Here we collect 11 crystals that contain hydrogen. For each, the mean nearest-neighbour distance and density were calculated with PBE+D3(BJ), using VASP.

| crystal | structure | mean nearest-neighbour distance (Å) | density (g/cm³) |
|---|---|---|---|
| H6CNF | R3m | 1.135 | 1.14 |
| NaHS | P4/nmm | 1.834 | 1.75 |
| CaH2O2 | P-3m1 | 1.252 | 2.32 |
| CuH2SO5 | P-1 | 1.377 | 3.29 |
| AgBiH4O4 | P2/m | 1.267 | 5.71 |
| ScAuH2F2 | R3m | 1.929 | 5.76 |
| LuAgH2F2 | R3m | 2.049 | 6.36 |
| ScAuH4 | Cmmm | 1.727 | 7.40 |
| LuAuH2F2 | R3m | 2.014 | 7.81 |
| Au5HCl4 | I4/mmm | 2.195 | 7.87 |
| Au5HI4 | I4/mmm | 2.301 | 8.13 |

The mean nearest-neighbour distance ranges from 1.135 Å for H6CNF up to 2.301 Å for Au5HI4. There is a general tendency for the mean nearest-neighbour distance to be larger in crystals whose density is higher. An exception appears with AgBiH4O4 and NaHS. The mean nearest-neighbour distance of AgBiH4O4 is smaller (1.267 Å, against 1.834 Å for NaHS), even though AgBiH4O4 has the higher density (5.71 g/cm³, against 1.75 g/cm³). AgBiH4O4 and ScAuH2F2 have nearly the same density (5.71 g/cm³ and 5.76 g/cm³), yet their values of mean nearest-neighbour distance differ clearly: 1.267 Å against 1.929 Å.